### Grüneisen parameter, minimum optical phonon frequency and bulk modulus for a set of crystals of two elements

The table lists the Grüneisen parameter, minimum optical phonon frequency and bulk modulus of 10 crystals of two elements, calculated with PET-OMAD-S in UPET.

| crystal | structure | Grüneisen parameter at 300 K | min. optical phonon at Γ (cm⁻¹) | bulk modulus (GPa) |
|---|---|---|---|---|
| Pt3Pb | Cu3Au type | 3.287 | 83.4 | 185.93 |
| ScH2 | fluorite | 1.097 | 1045.5 | 95.62 |
| WB | I4_1/amd | 2.239 | 118.4 | 312.71 |
| Al3Cu | P4/mmm | 1.913 | 99.8 | 90.73 |
| InCl | Cmcm | 1.869 | 26.3 | 21.59 |
| Al3Ag | P4/mmm | 2.264 | 79.5 | 90.19 |
| Si7Sn | Amm2 | 0.356 | 47.8 | 78.83 |
| Al3Co | P4/mmm | 2.018 | 106.8 | 107.82 |
| NiSi2 | fluorite | 1.948 | 312.6 | 155.39 |
| NbMo3 | Cmmm | 1.500 | 107.6 | 230.59 |

Bulk modulus and minimum optical phonon frequency are positively correlated in this set: crystals whose bulk modulus is higher mostly have a higher minimum optical phonon frequency. This does not apply to every pair. Pt3Pb has a higher bulk modulus than ScH2 (185.93 GPa and 95.62 GPa) and nevertheless a lower minimum optical phonon frequency (83.4 cm⁻¹ and 1045.5 cm⁻¹). No crystal in the table exceeds the minimum optical phonon frequency of ScH2 (1045.5 cm⁻¹), and none falls below that of InCl (26.3 cm⁻¹).